Below are 9 crystals of space group Pmm2. The Poisson's ratio, transverse speed of sound and maximum zone-centre phonon frequency without LO shift shown for them are r2SCAN results from the unnamed code. The mean atomic mass is not a calculated result. It follows directly from the formula.

```
crystal     mean atomic mass (u)  Poisson's ratio  transverse speed of sound (km/s)  max. phonon at Γ, no LO shift (cm⁻¹)
PtIrWMo                   166.77             0.26                              3.17                                 208.0
CuIrWMo                   133.89             0.33                              2.68                                 243.1
TaGaCd2As4                 96.90             0.37                              1.71                                 259.4
AlCuRu2                    73.17             0.35                              2.87                                 349.9
AlTlAsP                    84.31             0.28                              2.47                                 400.3
Si7Sn                      39.41             0.22                              4.47                                 503.3
TiWC2                      63.93             0.30                              3.67                                 642.0
RuW2MoC4                   76.59             0.23                              4.47                                 734.5
TaW2MoC4                   86.58             0.23                              4.20                                 738.8
```

The transverse speed of sound and the maximum zone-centre phonon frequency without LO shift tend to move together. A higher transverse speed of sound usually comes with a higher maximum zone-centre phonon frequency without LO shift. There can be exceptions. PtIrWMo and AlTlAsP break the pattern. The transverse speed of sound of PtIrWMo is higher: 3.17 km/s against 2.47 km/s. But its maximum zone-centre phonon frequency without LO shift is lower: 208.0 cm⁻¹ against 400.3 cm⁻¹. Now split the table. 3 crystals contain carbon. Their mean maximum zone-centre phonon frequency without LO shift is 705.1 cm⁻¹. The others average 327.3 cm⁻¹.